# Crystals that contain selenium: volume per atom, density and formation energy

PBEsol calculations in VASP supply the volume per atom, density and formation energy for the 10 crystals that contain selenium of this table.

<table>
<tr><th>crystal</th><th>volume per atom (Å³)</th><th>density (g/cm³)</th><th>formation energy (eV/atom)</th></tr>
<tr><td>AlAuSe2 (P3m1)</td><td>24.7</td><td>6.41</td><td>−0.2885</td></tr>
<tr><td>Pd3Pt5Se8 (P1)</td><td>19.5</td><td>10.24</td><td>−0.3005</td></tr>
<tr><td>PdTeSe (Pca2_1)</td><td>21.4</td><td>8.10</td><td>−0.3179</td></tr>
<tr><td>MgHg4Te2Se3 (R3m)</td><td>30.7</td><td>7.13</td><td>−0.3407</td></tr>
<tr><td>ZnCu2SnSe3S (P1)</td><td>21.8</td><td>5.51</td><td>−0.3967</td></tr>
<tr><td>InSe (NiAs type)</td><td>24.7</td><td>6.52</td><td>−0.4123</td></tr>
<tr><td>ZrHf2GeSe8 (R3m)</td><td>21.5</td><td>7.43</td><td>−0.7791</td></tr>
<tr><td>ZrTiSe4 (P2_1/m)</td><td>21.2</td><td>5.94</td><td>−1.1502</td></tr>
<tr><td>Cs2CdSeSO6 (R-3m)</td><td>17.9</td><td>4.93</td><td>−1.4782</td></tr>
<tr><td>Ca3Te2Se (P-6m2)</td><td>29.5</td><td>4.26</td><td>−1.6945</td></tr>
</table>

Crystals with a higher formation energy tend to have a higher density, though not in every case. AlAuSe2 has a higher formation energy than ZrHf2GeSe8 (−0.2885 eV/atom against −0.7791 eV/atom). Its density, at 6.41 g/cm³, is nevertheless lower than the 7.43 g/cm³ of ZrHf2GeSe8. The formation energy ranges from −1.6945 eV/atom for Ca3Te2Se to −0.2885 eV/atom for AlAuSe2.

These calculations say nothing about whether every crystal listed can be made, and some are known only on paper.